The band gap and effective electron mass listed here for 9 crystals that contain yttrium are calculated values (r2SCAN, VASP 6.6.1). Relaxation of the structures had been done earlier, with PBEsol. Unlike the other columns, the mean atomic mass is fixed by the formula alone.

```
crystal,structure,band gap (eV),mean atomic mass (u),electron mass (mₑ)
Y2Sc2GaN5,R3m,0.761,41,0.314
Y3Sn6N11,P4bm,1.289,57,0.225
YAl2GaN4,P2/m,1.323,34,0.280
Y2ScInN4,C2/m,1.331,49,0.358
Y2SnPbO6,R32,1.425,60,2.901
Y2AsN,P3m1,1.553,67,0.338
YScAl2O6,P4/mmm,2.206,28,0.740
YScO3,P3m1,4.175,36,0.961
La4Y2O9,C2/m,4.238,58,1.223
```

A larger effective electron mass generally goes with a larger band gap here, though not in every case. Not every pair fits. Although the effective electron mass of Y2SnPbO6 is larger than that of YScAl2O6 (2.901 mₑ, 0.740 mₑ), its band gap, 1.425 eV, is smaller than the 2.206 eV of YScAl2O6. The band gap is largest for La4Y2O9 (4.238 eV) and smallest for Y2Sc2GaN5 (0.761 eV). If the table is split, the 4 crystals that contain oxygen come to a mean band gap of 3.011 eV, the rest to 1.251 eV.